The table below gives the defect formation energy and maximum gap near the Fermi level of 14 point defects in crystals that contain tantalum. I calculated all values with PBEsol in SIESTA.

```
crystal    crystal structure                                                               defect  defect formation energy (eV)  max. gap near the Fermi level (eV)
MgTaNbO6             P-42_1m                                  Nb-on-Ta antisite, cell of 36 atoms                          0.80                                 2.3
LuScTa2O8                 P2                    Sc-on-Ta antisite (site 2 of 2), cell of 24 atoms                          4.06                                 4.1
ScTaO4                  Cmmm  Sc vacancy, −3% biaxial strain in the (100) plane, cell of 23 atoms                         14.02                                 2.3
NaTaGeO5                C2/c                  O vacancy (next to 1 Ge and 1 Ta), cell of 31 atoms                          3.60                                 2.6
Ta3NbO10                Amm2                            O vacancy (site 5 of 6), cell of 27 atoms                          6.16                                 1.7
MgTa2O6             P4_2/mnm                            O vacancy (site 1 of 2), cell of 35 atoms                          6.76                                 2.0
Ta2O5                   Cmmm                            O vacancy (site 2 of 3), cell of 27 atoms                          2.04                                 1.5
LaYTa2O8                  P2                            O vacancy (site 2 of 4), cell of 23 atoms                          6.76                                 2.8
Y2TaNbO8                  C2                                     O interstitial, cell of 25 atoms                          1.17                                 3.2
TaAgO3                  R-3c                                  Ag-on-Ta antisite, cell of 40 atoms                         12.38                                 1.2
TaNbO5                  Pmm2                                  Nb-on-Ta antisite, cell of 28 atoms                          0.70                                 1.7
Li2TaNbO6                 R3                            O vacancy (site 2 of 2), cell of 39 atoms                          6.46                                 3.0
LiTaO3                   R-3                                         Li vacancy, cell of 39 atoms                          5.76                                 4.3
Ba2LaTaO6               C2/m                                    Ta interstitial, cell of 31 atoms                          7.21                                 1.6
```

The defect formation energy is highest for the Sc vacancy in ScTaO4 and lowest for the Nb-on-Ta antisite in TaNbO5, with values of 14.02 eV and 0.70 eV. Sorting the crystals by defect formation energy does not bring their maximum gaps near the Fermi level into any recognizable pattern. The energies listed are those of neutral defects, where atoms are exchanged with the pure elements.